Calculated transverse speed of sound and maximum zone-centre phonon frequency without LO shift across crystals that contain nickel

Using EAM in LAMMPS 22 Jul 2025, we calculated the transverse speed of sound and maximum zone-centre phonon frequency without LO shift of 10 crystals that contain nickel, and the results are listed below.

```
crystal             transverse speed of sound (km/s)  max. phonon at Γ, no LO shift (cm⁻¹)
CoNi2Pt3 (P2/m)                                 1.89                                   245
Fe3CoNi3 (Cm)                                   2.47                                   290
CoNiPd2 (Cmmm)                                  2.32                                   261
Fe7Ni (Pmmm)                                    3.08                                   373
Co5Ni2Pt3 (P4/mmm)                              2.11                                   299
Ni2PdPt (Cmmm)                                  2.03                                   270
Fe3Co4Ni5 (Pmm2)                                2.67                                   310
Ni3PdPt4 (P4mm)                                 1.94                                   246
Fe4Ni3Pt (P4/mmm)                               2.12                                   295
NiAg3 (Pmm2)                                    1.89                                   191
```

In most cases, the crystals with a higher maximum zone-centre phonon frequency without LO shift also show a higher transverse speed of sound. Exceptions exist. For Co5Ni2Pt3, the maximum zone-centre phonon frequency without LO shift is 299 cm⁻¹ and the transverse speed of sound 2.11 km/s, for Fe3CoNi3 they are 290 cm⁻¹ and 2.47 km/s, so the maximum zone-centre phonon frequency without LO shift of Co5Ni2Pt3 is higher while its transverse speed of sound is lower. Splitting the table, the 4 entries that contain iron come out at a mean transverse speed of sound of 2.58 km/s, compared with 2.03 km/s for the remainder.